**Young's modulus and formation energy of crystals that contain tungsten**

The table below lists the Young's modulus and formation energy of 7 crystals that contain tungsten, as calculated with MACE-MPA-0+D3(BJ) in MACE.

```
crystal,structure,Young's modulus (GPa),formation energy (eV/atom)
WSeS,Cm,99.6,-0.76
WSeS,P6_3mc,103.0,-0.76
W2TeS3,Imm2,81.6,-0.68
W3SeS5,Cm,110.0,-0.89
W3MoTe3SeS4,Pm,90.8,-0.57
WMoTe4,P-6m2,70.7,-0.18
WMoTeS3,Pmn2_1,80.2,-0.73
```

Of the crystals listed, WMoTe4 has the highest formation energy, -0.18 eV/atom, and W3SeS5 the lowest, -0.89 eV/atom. The formation energy and the Young's modulus tend to move in opposite directions: where the formation energy is higher, the Young's modulus is usually lower. W3MoTe3SeS4 and WMoTeS3 form an exception: with formation energy values of -0.57 eV/atom and -0.73 eV/atom, the Young's modulus of W3MoTe3SeS4 (90.8 GPa) is higher than that of WMoTeS3 (80.2 GPa). A mean formation energy of -0.49 eV/atom is found for the 3 crystals that contain molybdenum, compared with -0.77 eV/atom for the rest.